For 12 crystals of two elements, the table reports the Poisson's ratio, longitudinal speed of sound and shear modulus as calculated with MACE-MPA-0 in MACE 0.3.16.

```
crystal             Poisson's ratio  longitudinal speed of sound (km/s)  shear modulus (GPa)
Mn2Fe3 (Fmmm)                  0.20                                 5.0                77.05
WO3 (ReO3 type)                0.27                                 7.3               112.67
LaB6 (Pm-3m)                   0.28                                 8.6               104.31
SnO2 (P4_2/mnm)                0.29                                 6.6                84.55
FeNi3 (Cu3Au type)             0.29                                 6.4               103.22
Ni3Sn (Cu3Au type)             0.29                                 5.4                81.26
NiIr (Fd-3m)                   0.30                                 5.4               135.53
Co7Rh (Amm2)                   0.30                                 6.0                94.63
CoCu5 (P2/m)                   0.32                                 4.9                55.65
NaPb3 (Cu3Au type)             0.34                                 2.4                12.13
CuBr (zinc blende)             0.36                                 3.3                11.91
Hf8O13 (R-3)                   0.40                                 4.7                33.15
```

A higher shear modulus generally goes along with a higher longitudinal speed of sound in this table, although the trend is not strict. Against the trend, the longitudinal speed of sound of NiIr is lower than that of SnO2, 5.4 km/s against 6.6 km/s, although its shear modulus is higher, 135.53 GPa against 84.55 GPa. The table places LaB6 at the top in longitudinal speed of sound with 8.6 km/s and NaPb3 at the bottom with 2.4 km/s.